Below are the density and Young's modulus of 12 crystals of space group P4/mmm, obtained from r2SCAN calculations in the unnamed plane-wave code.

```
crystal     density (g/cm³)  Young's modulus (GPa)
Ba2HfPbO6               8.3                 219.27
TaWC2                  15.0                 537.95
CdCo2Si                 8.7                 229.57
ScHfN2                  9.1                 454.83
AgRh3                  11.9                 250.55
Al5Co4Pt                7.9                 302.96
NaLi2TlTe3              4.6                  25.49
BaHfZn2                 7.9                  79.11
TiSF2                   2.8                 142.26
Sn3PbSeS3               5.9                  79.95
K2ICl                   2.6                  19.85
HfTiB2                  8.0                 226.97
```

- At the top of the Young's modulus scale stands TaWC2 with 537.95 GPa, at the bottom K2ICl with 19.85 GPa.
- Ordered by Young's modulus, the crystals fall roughly into the same order of density.
- Al5Co4Pt is an exception: its Young's modulus is higher than that of Ba2HfPbO6 (302.96 GPa against 219.27 GPa), yet its density is lower (7.9 g/cm³ against 8.3 g/cm³).